What we had here were 13 crystals that contain antimony, and for each of them we calculated the minimum optical phonon frequency, volume per atom and shear modulus with PET-OMat-S, using UPET 0.3.1.

```
crystal	min. optical phonon at Γ (cm⁻¹)	volume per atom (Å³)	shear modulus (GPa)
AlGa2In2Sb5 (R3m)	26.1	32.675	22
In4BiSbP2 (Pmm2)	32.3	32.060	20
Al4InSb2As3 (R3m)	36.7	27.350	30
MgScBiSb (P4/nmm)	48.8	25.322	22
Y2Pd2BiSb (R3m)	68.5	24.708	41
Al5In3Sb4P2N2 (Cm)	33.9	23.307	22
InB2Sb2As (Imm2)	68.7	21.418	47
Cu3Sn2Sb2 (Cm)	54.3	20.658	16
Cd3Pd3Sb2 (Pm)	45.3	20.396	16
Ga2InSbN2 (I-4m2)	60.9	18.447	17
CaFeSbF (P4/nmm)	69.0	18.177	26
Ti6AlBSb (P-6)	126.2	16.273	76
Mn2InNi4Sb (R-3m)	56.3	13.804	29
```

We saw volume per atom run against minimum optical phonon frequency in the main, so that a higher minimum optical phonon frequency usually went with a smaller volume per atom. Take Y2Pd2BiSb and Cd3Pd3Sb2. Y2Pd2BiSb had a higher minimum optical phonon frequency (68.5 cm⁻¹ vs. 45.3 cm⁻¹) but a larger volume per atom (24.708 Å³ vs. 20.396 Å³), which went against the trend. Looking down the volume per atom column, AlGa2In2Sb5 came out on top with 32.675 Å³, while Mn2InNi4Sb was at the other end with 13.804 Å³. We grouped together the 3 crystals that contain bismuth. Their volume per atom averaged 27.363 Å³, while the other crystals averaged 21.250 Å³.